Here is a table of 8 crystals of space group Imm2 with their band gap, effective electron mass and density, all calculated with AM05 in VASP 6.6.1.

| crystal | band gap (eV) | electron mass (mₑ) | density (g/cm³) |
|---|---|---|---|
| B3PN2 | 0.4 | 0.285 | 3.3 |
| B3P2N | 0.6 | 0.382 | 3.2 |
| MgZnHgTe3 | 0.7 | 0.070 | 5.8 |
| AlGa2As3 | 0.9 | 0.057 | 4.7 |
| MgCd2Se2S | 1.3 | 0.135 | 4.6 |
| Si2GeSnO8 | 2.5 | 0.310 | 5.5 |
| LaYAl2O6 | 4.1 | 0.795 | 6.0 |
| LuYAl2O6 | 4.5 | 0.781 | 6.9 |

- Of all the entries, LuYAl2O6 comes out with the largest band gap (4.5 eV) and B3PN2 with the smallest (0.4 eV).
- The band gap and the density broadly move together here. A larger band gap usually means a higher density, though not in every case.
- An example that does not fit is MgCd2Se2S against MgZnHgTe3: 1.3 eV against 0.7 eV in band gap, but 4.6 g/cm³ against 5.8 g/cm³ in density, so the density of MgCd2Se2S is lower.
- The 3 crystals that contain oxygen have a mean band gap of 3.7 eV, while the rest average 0.8 eV.